## Transverse speed of sound and elastic constant C12 of crystals that contain copper, calculated values

This entry collects the transverse speed of sound and elastic constant C12 of 17 crystals that contain copper. The values are results of PET-OMat-S calculations performed with UPET.

| crystal | transverse speed of sound (km/s) | C12 (GPa) |
|---|---|---|
| Co3Cu (P4/mmm) | 2.99 | 72.80 |
| In2Cu9Sn (P-3m1) | 1.89 | 85.09 |
| VCu4O4 (I-4) | 2.01 | 80.65 |
| AlGaCu (half-Heusler) | 2.39 | 68.97 |
| Al2CuPt (P4mm) | 1.81 | 72.97 |
| CoCu2 (CdI2 type) | 2.63 | 123.14 |
| TiCuAg (P3m1) | 2.04 | 88.44 |
| CoNi2Cu (P4mm) | 2.97 | 82.59 |
| Ni3CuAu2Sn6 (P-3m1) | 1.97 | 74.10 |
| Al2Co5Cu (P3m1) | 3.29 | 107.08 |
| GaCuHg2Te4 (I-4) | 1.62 | 34.18 |
| Sc2Ga8Cu (P4/mmm) | 2.23 | 38.91 |
| Cu2HgGeTe4 (I-42m) | 1.70 | 39.07 |
| CuScO2 (R-3m) | 3.21 | 67.62 |
| Al3CuAs2Se2 (P-4m2) | 2.88 | 27.60 |
| HfVCu2O4 (P4/mmm) | 2.20 | 118.32 |
| ScInCu (P6_3/mmc) | 2.41 | 75.68 |

For the crystals listed, knowledge of the elastic constant C12 gives little indication of the transverse speed of sound. At the upper end of the range in elastic constant C12 stands CoCu2, with 123.14 GPa. At the lower end stands Al3CuAs2Se2, with 27.60 GPa. With respect to elastic constant C12, Co3Cu and Al2CuPt are almost alike, at 72.80 GPa and 72.97 GPa. With respect to transverse speed of sound, they are not: 2.99 km/s against 1.81 km/s. A mean elastic constant C12 of 47.35 GPa is found for the 3 crystals that contain gallium, and one of 79.65 GPa for all other crystals in the table. Calculations of this kind do not show whether all of these crystals can be made, and some of them exist only on paper.